### Mean nearest-neighbour distance and surface energy for a set of films with (10-10) faces

Consider 8 films with (10-10) faces. For each of them, mean nearest-neighbour distance and surface energy were calculated with PET-MAD-S 1.6, using UPET, and the results are collected in the table.

```
crystal	crystal structure	film	mean nearest-neighbour distance (Å)	surface energy (J/m²)
CaLi2(10-10)	P6_3/mmc	15.9 Å	3.2475	0.53
La2Sn(10-10)	P6_3/mmc	14.7 Å	3.2224	0.97
CsZrBr3(10-10)	P6_3/mmc	13.8 Å	2.9640	0.10
AlAs(10-10)	wurtzite	3.5 Å	2.3849	0.59
TiTa2C3(10-10)	P-3m1	8.2 Å	2.0553	4.04
Ga2InN3(10-10)	P-3m1	8.0 Å	1.9461	2.22
TaSiC2(10-10)	P6_3mc	8.3 Å	1.9123	1.81
AlN(10-10)	wurtzite	10.8 Å	1.8346	2.37
```

Next, set mean nearest-neighbour distance against surface energy. On the whole, the crystals with a larger mean nearest-neighbour distance are those with a lower surface energy. TiTa2C3(10-10) runs against this trend. Its mean nearest-neighbour distance is larger than that of TaSiC2(10-10) (2.0553 Å against 1.9123 Å), yet its surface energy is higher (4.04 J/m² against 1.81 J/m²). At the top of the range stands CaLi2(10-10), with a mean nearest-neighbour distance of 3.2475 Å. At the bottom stands AlN(10-10), with 1.8346 Å.